For this report, 6 crystals of space group R-3m that contain fluorine were studied. Their lattice parameter a, band gap on the k-point mesh and formation energy, as calculated with PBE+U in VASP 6.6.1, are shown in the table. Zero stands for any gap under 0.1 eV.

```
crystal      a (Å)  gap on the k-point mesh (eV)  formation energy (eV/atom)
Cs2MnTlF6    6.402                          0.00                      −2.731
K4MnNi3F12   5.892                          4.18                      −2.744
Na5CoF8      6.571                          1.98                      −2.764
Rb4SrNi3F12  6.172                          5.51                      −2.907
Rb2ZrNi3F12  7.384                          4.33                      −2.996
Cs2HfMn3F12  7.747                          2.99                      −3.354
```

- Of the crystals in the table, Cs2MnTlF6 has the highest formation energy, at −2.731 eV/atom, and Cs2HfMn3F12 has the lowest formation energy, at −3.354 eV/atom.
- The formation energy and the lattice parameter a tend to move in opposite directions, so a higher formation energy usually comes with a smaller lattice parameter a.
- An exception is Cs2MnTlF6: its formation energy is higher than that of K4MnNi3F12 (−2.731 eV/atom against −2.744 eV/atom), yet its lattice parameter a is larger (6.402 Å against 5.892 Å).